## Crystals of space group Cmmm that contain oxygen and their calculated minimum optical phonon frequency, density, minimum direct gap and maximum zone-centre phonon frequency without LO shift

We calculated the minimum optical phonon frequency, density, minimum direct gap and maximum zone-centre phonon frequency without LO shift of 10 crystals of space group Cmmm that contain oxygen with WC, using SIESTA, and the results are collected in the following table.

```json
[
  {"crystal": "HfSnO4", "min. optical phonon at Γ (cm⁻¹)": 100, "density (g/cm³)": 7.986, "minimum direct gap (eV)": 1.9, "max. phonon at Γ, no LO shift (cm⁻¹)": 757},
  {"crystal": "HfGeO4", "min. optical phonon at Γ (cm⁻¹)": 114, "density (g/cm³)": 7.859, "minimum direct gap (eV)": 1.3, "max. phonon at Γ, no LO shift (cm⁻¹)": 794},
  {"crystal": "TaAlO4", "min. optical phonon at Γ (cm⁻¹)": 103, "density (g/cm³)": 7.268, "minimum direct gap (eV)": 1.8, "max. phonon at Γ, no LO shift (cm⁻¹)": 845},
  {"crystal": "TiSiO4", "min. optical phonon at Γ (cm⁻¹)": 118, "density (g/cm³)": 4.224, "minimum direct gap (eV)": 1.0, "max. phonon at Γ, no LO shift (cm⁻¹)": 853},
  {"crystal": "LuTaO4", "min. optical phonon at Γ (cm⁻¹)": -76, "density (g/cm³)": 9.136, "minimum direct gap (eV)": 2.6, "max. phonon at Γ, no LO shift (cm⁻¹)": 812},
  {"crystal": "ScTaO4", "min. optical phonon at Γ (cm⁻¹)": 38, "density (g/cm³)": 6.819, "minimum direct gap (eV)": 2.5, "max. phonon at Γ, no LO shift (cm⁻¹)": 818},
  {"crystal": "SnSiO4", "min. optical phonon at Γ (cm⁻¹)": 100, "density (g/cm³)": 5.747, "minimum direct gap (eV)": 1.6, "max. phonon at Γ, no LO shift (cm⁻¹)": 820},
  {"crystal": "SiGeO4", "min. optical phonon at Γ (cm⁻¹)": 141, "density (g/cm³)": 5.196, "minimum direct gap (eV)": 2.5, "max. phonon at Γ, no LO shift (cm⁻¹)": 869},
  {"crystal": "YTaO4", "min. optical phonon at Γ (cm⁻¹)": -112, "density (g/cm³)": 7.039, "minimum direct gap (eV)": 2.6, "max. phonon at Γ, no LO shift (cm⁻¹)": 806},
  {"crystal": "ZrSiO4", "min. optical phonon at Γ (cm⁻¹)": 119, "density (g/cm³)": 4.904, "minimum direct gap (eV)": 1.3, "max. phonon at Γ, no LO shift (cm⁻¹)": 837}
]
```

The data indicate an inverse tendency: where the maximum zone-centre phonon frequency without LO shift is higher, the density is mostly lower. Not all crystals follow this pattern. The maximum zone-centre phonon frequency without LO shift is higher for TaAlO4 (845 cm⁻¹) than for ScTaO4 (818 cm⁻¹), whereas the density of TaAlO4 (7.268 g/cm³) is higher than that of ScTaO4 (6.819 g/cm³). In the phonon frequencies listed in the table, negative values denote imaginary frequencies. An imaginary frequency indicates that the structure is not stable in this form.